**Crystals that contain carbon: Drude plasma energy and Fermi velocity**

The table below gives the Drude plasma energy and Fermi velocity of 8 crystals that contain carbon, which I calculated with r2SCAN in the unnamed code.

| crystal | structure | Drude plasma energy (eV) | mean Fermi velocity (×10⁵ m/s) |
|---|---|---|---|
| Sc2C | CdI2 type | 2.583 | 2.226 |
| NbVC | P3m1 | 2.765 | 2.624 |
| ZrHfAsC | P3m1 | 3.471 | 3.274 |
| Hf2InC | R3m | 3.986 | 6.623 |
| ZrHfC2 | P-6m2 | 4.047 | 6.272 |
| Hf2CN | P-3m1 | 4.596 | 5.838 |
| TiTaC2 | R-3m | 6.329 | 7.136 |
| ZrHfCN | R3m | 6.663 | 8.811 |

Crystals with a higher Drude plasma energy mostly have a higher Fermi velocity as well. Hf2CN and Hf2InC go against this: Hf2CN has the higher Drude plasma energy of the two (4.596 eV against 3.986 eV), yet its Fermi velocity is lower (5.838 ×10⁵ m/s against 6.623 ×10⁵ m/s). The Drude plasma energy is highest for ZrHfCN and lowest for Sc2C.